Each of the 7 point defects in crystals that contain platinum in the table was calculated with PBEsol in VASP 6.6.1, and the columns give the defect formation energy and maximum atomic spin moment that came out.

| crystal | crystal structure | defect | defect formation energy (eV) | max. spin moment of an atom (μB) |
|---|---|---|---|---|
| FeNi2Pt | Cmmm | Pt vacancy, cell of 31 atoms | 2.199 | 2.97 |
| MnGaPt | P6_3/mmc | Mn-on-Ga antisite, cell of 36 atoms | 1.632 | 3.45 |
| Fe12PdPt3 | I4/mmm | Fe vacancy (next to 8 Fe and 4 Pt), cell of 31 atoms | 1.602 | 2.72 |
| FeNiPt2 | P4/mmm | Fe-on-Pt antisite, cell of 32 atoms | 0.254 | 3.11 |
| Fe6NiPt | P4/mmm | Pt-on-Ni antisite, cell of 32 atoms | -0.172 | 2.70 |
| FeNi6Pt | P4/mmm | Fe-on-Ni antisite (next to 8 Ni and 4 Pt), cell of 32 atoms | -0.200 | 2.80 |
| NiCuPt | half-Heusler | Cu vacancy, cell of 23 atoms | -1.061 | 0.70 |

Sorted from the highest defect formation energy to the lowest defect formation energy, the list starts with the Pt vacancy in FeNi2Pt at 2.199 eV and ends with the Cu vacancy in NiCuPt at -1.061 eV. Crystals with a higher defect formation energy tend to have a larger maximum atomic spin moment as well, though this is not a strict rule. Compare the Pt vacancy in FeNi2Pt with the Mn-on-Ga antisite in MnGaPt. Although the Pt vacancy in FeNi2Pt has a higher defect formation energy (2.199 eV versus 1.632 eV), its maximum atomic spin moment is smaller (2.97 μB versus 3.45 μB). These are neutral defects. Their energies are taken relative to the pure elements, with which atoms are exchanged.